The table below lists the electron affinity, ionisation energy and band gap of 17 films that contain aluminium, calculated with PBE+D3(BJ) in SIESTA. The geometries come from an earlier relaxation with PBEsol.

```
crystal              crystal structure                    film  electron affinity (eV)  ionisation energy (eV)  band gap (eV)
AlGa2As3(100)                     Imm2                   4.0 Å                   3.519                     5.3           1.75
GaAlN2(110)                     P4/mmm                  12.4 Å                   3.402                     4.3           0.91
AlIn2Sb3(100)                    I-4m2                   9.1 Å                   3.698                     4.5           0.80
Al5As2P3(100)                     Imm2                   5.9 Å                   5.044                     5.3           0.25
Al2GaAs3(100)                    I-4m2                   6.0 Å                   4.857                     5.1           0.26
Al5Sb4As(11-20)                    R3m                   8.6 Å                   4.008                     4.8           0.77
Al2GaSb3(11-20)                      –  9 Å, Sb at the surface                   3.899                     4.6           0.70
Al2GaIn2As5(11-20)                 R3m                   6.2 Å                   4.662                     5.1           0.39
AlIn2P3(100)                      Imm2                   8.1 Å                   3.834                     5.3           1.43
Al4Ga2Sb3P3(11-20)                   –   9 Å, P at the surface                   4.238                     4.9           0.67
LiAlO2(11-20)                     R-3m                   5.6 Å                   2.393                     5.9           3.55
AlInCu2O4(10-10)                 P-3m1                   8.0 Å                   4.344                     4.9           0.52
AlP(10-10)                    wurtzite                  13.4 Å                   3.828                     5.6           1.74
Al2Ga3Sb2As3(11-20)                R3m                   4.1 Å                   3.487                     5.1           1.59
Al4Ga2Bi3Sb3(11-20)                  –  9 Å, Bi at the surface                   3.569                     4.1           0.54
GaAlAs2(11-20)                    P3m1                   4.0 Å                   3.552                     5.5           1.96
Al4AsP3(010)                        Cm                   7.8 Å                   4.191                     5.5           1.29
```

At the top of the range for band gap is LiAlO2(11-20), with 3.55 eV. At the bottom is Al5As2P3(100), with 0.25 eV. There is a general tendency for the electron affinity to fall as the band gap rises: a larger band gap mostly goes with a smaller electron affinity. Al4AsP3(010) and Al4Ga2Bi3Sb3(11-20) go against this tendency. The band gap is larger for Al4AsP3(010) (1.29 eV) than for Al4Ga2Bi3Sb3(11-20) (0.54 eV), whereas the electron affinity of Al4AsP3(010), 4.191 eV, is larger than that of Al4Ga2Bi3Sb3(11-20), 3.569 eV. A further exception is AlP(10-10) compared with GaAlN2(110): AlP(10-10) has the larger band gap (1.74 eV against 0.91 eV), yet its electron affinity is larger (3.828 eV against 3.402 eV).